Table entries give the mean nearest-neighbour distance and Fermi velocity for 9 crystals that contain magnesium. These values come from PBE calculations carried out in GPAW.

```json
[
  {"crystal": "MgZr", "structure": "CsCl type", "mean nearest-neighbour distance (Å)": 3.0458, "mean Fermi velocity (×10⁵ m/s)": 3.004},
  {"crystal": "Mg3Sc", "structure": "Cu3Au type", "mean nearest-neighbour distance (Å)": 3.1895, "mean Fermi velocity (×10⁵ m/s)": 4.306},
  {"crystal": "MgNi2Sn", "structure": "Heusler", "mean nearest-neighbour distance (Å)": 2.6724, "mean Fermi velocity (×10⁵ m/s)": 6.387},
  {"crystal": "Mg2Bi", "structure": "P6/mmm", "mean nearest-neighbour distance (Å)": 3.1144, "mean Fermi velocity (×10⁵ m/s)": 9.114},
  {"crystal": "Mg2Pt", "structure": "antifluorite", "mean nearest-neighbour distance (Å)": 2.7195, "mean Fermi velocity (×10⁵ m/s)": 9.628},
  {"crystal": "Li2MgHg", "structure": "Heusler", "mean nearest-neighbour distance (Å)": 2.8687, "mean Fermi velocity (×10⁵ m/s)": 9.899},
  {"crystal": "LiMg2Hg", "structure": "Heusler", "mean nearest-neighbour distance (Å)": 2.9421, "mean Fermi velocity (×10⁵ m/s)": 11.195},
  {"crystal": "MgZn", "structure": "R-3m", "mean nearest-neighbour distance (Å)": 2.8835, "mean Fermi velocity (×10⁵ m/s)": 11.426},
  {"crystal": "MgTl", "structure": "CsCl type", "mean nearest-neighbour distance (Å)": 3.1904, "mean Fermi velocity (×10⁵ m/s)": 12.384}
]
```

The Fermi velocity ranges from 3.004 ×10⁵ m/s for MgZr to 12.384 ×10⁵ m/s for MgTl. In this table, the Fermi velocity and the mean nearest-neighbour distance show no clear relation.